### Results for crystals of space group P-3m1: formation energies

The following values of formation energies were obtained from LDA calculations in GPAW 26.7.0 for 18 crystals of space group P-3m1. The mean atomic mass is given by the formula of each crystal and does not come from the calculations.

| crystal | mean atomic mass (u) | formation energy (eV/atom) |
|---|---|---|
| TaNbC2 | 74 | -0.2791 |
| Al3CoNi2 | 43 | -0.6699 |
| AlAuTe2 | 120 | -0.1233 |
| LuMg3Sc2 | 56 | -0.0195 |
| Si3C | 24 | 0.8977 |
| SrAl2C2 | 33 | -0.1593 |
| Al2PdSi2 | 43 | -0.0995 |
| TiAl3Ni2 | 41 | -0.5374 |
| HfTiTaN3 | 75 | -1.8675 |
| Al2Ni | 38 | -0.3248 |
| AlAuS2 | 72 | -0.5100 |
| Ti2Nb4C3 | 56 | -0.5806 |
| Sc3RhRu2 | 73 | -0.7230 |
| Y2InN3 | 56 | -1.4031 |
| LaYTi2O6 | 42 | -3.4657 |
| Be2CuAs2 | 46 | 0.0566 |
| AlAuSe2 | 95 | -0.2909 |
| CaZn2Sb2 | 83 | -0.4544 |

Within this table, the formation energy and the mean atomic mass appear to be unrelated. The series AlAuS2 -0.5100 eV/atom, AlAuSe2 -0.2909 eV/atom, AlAuTe2 -0.1233 eV/atom exchanges one element for the next heavier member of its group. At each step, the formation energy becomes larger.